In this table you will find 7 crystals that contain phosphorus. I computed their density, volume per atom and band gap with PBE+D3(BJ), running SIESTA. Unlike the other values, the mean atomic mass follows from the chemical formula and not from the calculations.

```
crystal           density (g/cm³)  volume per atom (Å³)  mean atomic mass (u)  band gap (eV)
Al2SbP (P3m1)                 3.5                24.740                  51.7            0.3
In7SbAs2P4 (Cm)               5.1                27.957                  85.7            0.0
SiP2O7 (P6_3/m)               2.9                11.604                  20.2            5.7
Al8SbP7 (Cm)                  2.7                21.443                  34.7            0.8
Al4BiSbP2 (Pmm2)              4.1                25.206                  62.6            0.2
GaAlP2 (R3m)                  3.2                20.538                  39.7            1.6
MgCd2AsP (P3m1)               5.6                21.035                  71.0            0.2
```

The volume per atom ranges from 11.604 Å³ for SiP2O7 up to 27.957 Å³ for In7SbAs2P4. Where the volume per atom is larger, the band gap is mostly smaller. Not every pair fits. For Al2SbP and MgCd2AsP the volume per atom is 24.740 Å³ and 21.035 Å³, the band gap 0.3 eV and 0.2 eV, so Al2SbP has the larger band gap in spite of its larger volume per atom. Splitting the table into the 4 crystals that contain antimony and the rest, I find mean values of volume per atom of 24.837 Å³ and 17.726 Å³.

As a rule, the band gaps I get from PBE+D3(BJ) are smaller than those measured.